## Density and volume per atom for a set of crystals that contain oxygen

The density and volume per atom of 8 crystals that contain oxygen are listed below. They were computed with UPET, using PET-OMat-S. The column with the mean atomic mass is not a computed result. It is derived from the formula.

```
crystal        structure  mean atomic mass (u)  density (g/cm³)  volume per atom (Å³)
GaPb2BiO6         P4/mmm                 78.91             9.28                14.118
TaNbO4            P2_1/c                 56.31             7.69                12.162
CuO          zinc blende                 39.77             5.73                11.529
SrCaTi2O6         P4/mmm                 31.94             4.42                12.007
Ti3O5               Cmcm                 27.95             3.93                11.797
Si4GeSnO12            C2                 27.54             3.21                14.225
SiCO4             I4_1md                 17.35             2.94                 9.803
K2O         antifluorite                 31.40             2.29                22.745
```

Knowing the mean atomic mass of a crystal here says little about its volume per atom. The volume per atom ranges from 9.803 Å³ for SiCO4 to 22.745 Å³ for K2O.